The mean nearest-neighbour distance and ionisation energy of sheets that contain bismuth

What follows is a set of 13 sheets that contain bismuth, with the mean nearest-neighbour distance and ionisation energy of each worked out by calculation with PBE in the unnamed plane-wave code.

```json
[
  {"crystal": "GaBiTe2Se", "mean nearest-neighbour distance (Å)": 2.637, "ionisation energy (eV)": 5.36},
  {"crystal": "AgBiP2Se6", "mean nearest-neighbour distance (Å)": 2.348, "ionisation energy (eV)": 5.65},
  {"crystal": "Bi2Se2O", "mean nearest-neighbour distance (Å)": 2.607, "ionisation energy (eV)": 5.30},
  {"crystal": "Bi2S2O", "mean nearest-neighbour distance (Å)": 2.519, "ionisation energy (eV)": 5.18},
  {"crystal": "Bi2Sb2Te3Se3", "mean nearest-neighbour distance (Å)": 2.923, "ionisation energy (eV)": 5.37},
  {"crystal": "Bi2Te2O", "mean nearest-neighbour distance (Å)": 2.749, "ionisation energy (eV)": 5.04},
  {"crystal": "Bi4Te3Se3", "mean nearest-neighbour distance (Å)": 2.981, "ionisation energy (eV)": 5.65},
  {"crystal": "Bi2S3", "mean nearest-neighbour distance (Å)": 2.650, "ionisation energy (eV)": 5.87},
  {"crystal": "BaBiS2F", "mean nearest-neighbour distance (Å)": 2.638, "ionisation energy (eV)": 5.47},
  {"crystal": "BiSbTe3", "mean nearest-neighbour distance (Å)": 3.081, "ionisation energy (eV)": 5.20},
  {"crystal": "Bi4Te3S3", "mean nearest-neighbour distance (Å)": 2.890, "ionisation energy (eV)": 5.77},
  {"crystal": "BiSb3Te4Se2", "mean nearest-neighbour distance (Å)": 3.000, "ionisation energy (eV)": 5.11},
  {"crystal": "Bi2Te3", "mean nearest-neighbour distance (Å)": 3.123, "ionisation energy (eV)": 5.44}
]
```

Plotting the mean nearest-neighbour distance against the ionisation energy for these crystals would give a scatter with no clear trend. A similar ionisation energy need not mean a similar mean nearest-neighbour distance. Bi2S2O and BiSbTe3 are all but level on ionisation energy, at 5.18 eV and 5.20 eV, but their mean nearest-neighbour distance comes to 2.519 Å and 3.081 Å respectively.